# Fermi velocity and density of states near the Fermi level for a set of crystals that contain nickel

The table lists the Fermi velocity and density of states near the Fermi level of 17 crystals that contain nickel, calculated with PBE in CP2K. Before these calculations, the structures were relaxed using PBEsol. Mean atomic mass comes from the formula, not from the calculations.

| crystal | mean Fermi velocity (×10⁵ m/s) | DOS within 0.2 eV of the Fermi level (states/eV per atom) | mean atomic mass (u) |
|---|---|---|---|
| AlGaNiRu (P4mm) | 5.315 | 0.34 | 64.1 |
| Al2NiCu (Imm2) | 6.628 | 0.38 | 44.1 |
| AlNi (R-3m) | 6.332 | 0.40 | 42.8 |
| NiAuPdSn (P3m1) | 4.695 | 0.49 | 120.2 |
| InNiAuSn (P3m1) | 7.698 | 0.50 | 122.3 |
| NiCu3 (P-6m2) | 5.486 | 0.51 | 62.3 |
| NiCu3 (C2/m) | 5.095 | 0.51 | 62.3 |
| NiGeTeS (R3m) | 6.417 | 0.63 | 72.7 |
| TaAlCoNi (P4mm) | 3.627 | 0.65 | 81.4 |
| CrNiSb (half-Heusler) | 3.640 | 0.66 | 77.5 |
| TiNi (P2_1/m) | 2.063 | 0.67 | 53.3 |
| FeNi (R-3m) | 3.746 | 0.83 | 57.3 |
| VNi2 (Immm) | 3.538 | 0.85 | 56.1 |
| NbAlNiRu (P4mm) | 3.434 | 0.86 | 69.9 |
| Ni2SO (P3m1) | 2.844 | 1.03 | 41.4 |
| NiMo2 (P-3m1) | 3.828 | 1.07 | 83.5 |
| CoNiPtW (Pmmm) | 2.228 | 1.31 | 124.1 |

Crystals with a higher density of states near the Fermi level mostly have a lower Fermi velocity. NiMo2 goes against this: its density of states near the Fermi level is higher than that of TiNi (1.07 states/eV per atom against 0.67 states/eV per atom), yet its Fermi velocity is higher (3.828 ×10⁵ m/s against 2.063 ×10⁵ m/s). Averaged over the 3 crystals that contain copper, the Fermi velocity is 5.736 ×10⁵ m/s, against 4.243 ×10⁵ m/s for the remainder.